We ran PBEsol calculations in the unnamed plane-wave code for 16 crystals that contain lutetium and report their formation energy and longitudinal speed of sound in the following table.

| crystal | formation energy (eV/atom) | longitudinal speed of sound (km/s) |
|---|---|---|
| Lu4Zn2CuIr (R-3m) | -0.4858 | 3.6 |
| LuCoRh (Imma) | -0.5220 | 4.3 |
| Lu3YNi4Sb4 (P-43m) | -0.9113 | 4.6 |
| Lu3MgO (Pm-3m) | -1.1671 | 4.1 |
| RbLuAsI (R3m) | -1.1884 | 2.9 |
| Lu2Se3 (Immm) | -1.7847 | 3.4 |
| LuS (rock salt) | -1.9683 | 4.4 |
| LuBiO4 (C2/c) | -2.0530 | 4.7 |
| LuScAs2O8 (I-4m2) | -2.3568 | 6.5 |
| Lu2Sn2O7 (C2/m) | -2.4730 | 4.9 |
| LuInSi2O7 (C2) | -2.7889 | 6.5 |
| Lu2SO2 (Ima2) | -3.0283 | 4.8 |
| LuTaO4 (Cmc2_1) | -3.1939 | 4.7 |
| Lu6AlGaO12 (R-3) | -3.3336 | 5.5 |
| Lu3YO6 (R3) | -3.5780 | 5.4 |
| LuY3O6 (R3) | -3.5957 | 6.1 |

As a rule, the formation energy tends to be lower where the longitudinal speed of sound is higher. Against the tendency, the formation energy of LuScAs2O8 is higher than that of LuTaO4 (-2.3568 eV/atom against -3.1939 eV/atom), even though LuScAs2O8 has the higher longitudinal speed of sound (6.5 km/s against 4.7 km/s). Likewise, LuInSi2O7 has a higher longitudinal speed of sound than Lu3YO6, at 6.5 km/s compared with 5.4 km/s, and still its formation energy is higher, with -2.7889 eV/atom for LuInSi2O7 against -3.5780 eV/atom for Lu3YO6. These results say nothing about whether every crystal listed can actually be made. Some of them exist only on paper.